The table lists the ionisation energy, electron affinity and minimum direct gap of 16 films with (11-20) faces, calculated with PBE0@PBE in GPAW 26.7.0. The structures entering these calculations are those obtained earlier by relaxation with PBE.

\begin{tabular}{lrrrrr}
\hline
crystal & crystal structure & film & ionisation energy (eV) & electron affinity (eV) & minimum direct gap (eV) \\
\hline
Al2InSb3(11-20) & P3m1 & 6.7 Å & 5.5 & 4.2 & 1.598 \\
SrMg2N2(11-20) & P-3m1 & 3.6 Å & 4.2 & 2.1 & 2.116 \\
Li2ZnCdP2(11-20) & R3m & 6.3 Å & 5.2 & 3.0 & 2.303 \\
Al2SbP(11-20) & R3m & 8.3 Å & 5.8 & 3.6 & 2.522 \\
Cs2O(11-20) & R-3m & 6.4 Å & 3.7 & 1.1 & 2.585 \\
GaAlSb2(11-20) & R3m & 4.4 Å & 5.7 & 3.2 & 2.591 \\
Cd2TeS(11-20) & R3m & 8.9 Å & 6.4 & 3.7 & 2.754 \\
AlGaInP3(11-20) & P3m1 & 8.0 Å & 6.3 & 3.5 & 3.017 \\
AlP(11-20) & wurtzite & 15.5 Å & 6.5 & 3.2 & 3.291 \\
Zn3TeSeS(11-20) & P3m1 & 6.1 Å & 6.6 & 3.1 & 3.518 \\
MgPbSeS(11-20) & R3m & 4.0 Å & 6.3 & 2.3 & 4.188 \\
AlH3(11-20) & R-3c & 6.7 Å & 7.6 & 3.5 & 4.358 \\
MgZnO2(11-20) & R3m & 9.8 Å & 7.4 & 3.1 & 4.388 \\
Si3Ge(11-20) & P3m1 & 3.9 Å, H-capped & 6.4 & 2.0 & 4.592 \\
NaYS2(11-20) & R-3m & 4.0 Å & 6.7 & 1.9 & 4.903 \\
CsMgICl2(11-20) & – & 7 Å, I at the surface & 7.1 & 1.9 & 5.150 \\
\hline
\end{tabular}

The minimum direct gap ranges from 1.598 eV for Al2InSb3(11-20) to 5.150 eV for CsMgICl2(11-20). In most cases, where the minimum direct gap is larger, the ionisation energy is higher too. Compare Cs2O(11-20) and Al2InSb3(11-20): the first has the larger minimum direct gap, 2.585 eV against 1.598 eV, but its ionisation energy is lower, 3.7 eV against 5.5 eV. Taking the 3 crystals that contain antimony as a group, their mean minimum direct gap is 2.237 eV, against 3.628 eV for all others.